**Values of change in volume per atom, density of states near the Fermi level and distance to the site's neighbours calculated for point defects in crystals that contain gold**

Listed below are the change in volume per atom, density of states near the Fermi level and distance to the site's neighbours of 14 point defects in crystals that contain gold, as calculated with PBE using VASP 6.6.1.

```
crystal     crystal structure                      defect  change in volume (%)  DOS within 0.4 eV of the Fermi level (states/eV per atom)  mean distance to neighbours (Å)
LiAuSn               P6_3/mmc                      25% Cd                  3.64                                                      0.299                           3.1500
Be4CdAu3                   R3                    6.25% Zn                  1.94                                                      0.211                           2.8609
Li2AuP               P6_3/mmc                      25% Mg                  1.44                                                      0.139                           2.5805
AuPdSn2                 P-3m1  Ge-doped, cell of 36 atoms                  1.38                                                      0.416                           2.8661
ZnAu3                    Cmce                    4.17% In                  0.97                                                      0.261                           2.9190
HfCdAu2Sn2                R3m   P-doped, cell of 24 atoms                  0.11                                                      0.283                           3.1291
CuAu2Sn3                P-3m1                    5.56% Sb                  0.06                                                      0.366                           2.8386
LaAu2Si2               I4/mmm  Ag-doped, cell of 25 atoms                  0.02                                                      0.286                           2.6314
Tl2Au                  I4/mcm                    6.25% Pb                 -0.07                                                      0.447                           3.5754
AgAu                     R-3m                    6.25% Zn                 -0.32                                                      0.280                           2.8964
AuPd                     R-3m  Cu-doped, cell of 32 atoms                 -0.46                                                      0.624                           2.8344
Hf2Au                  I4/mmm                      10% Nb                 -0.97                                                      0.590                           3.0799
KAu4Sn2                I4/mcm  La-doped, cell of 28 atoms                 -2.27                                                      0.369                           3.2914
LuAu                CsCl type                      25% Zr                 -2.46                                                      0.734                           3.0380
```

Where the change in volume per atom is larger, the density of states near the Fermi level is mostly lower. One deviation from the trend is found when Ge-doped AuPdSn2 is compared with AgAu with 6.25% Zn: with a larger change in volume per atom (1.38 % against -0.32 %), Ge-doped AuPdSn2 nevertheless has a density of states near the Fermi level that is higher (0.416 states/eV per atom against 0.280 states/eV per atom). The largest change in volume per atom in the table is found for LiAuSn with 25% Cd, at 3.64 %, and the smallest for LuAu with 25% Zr, at -2.46 %.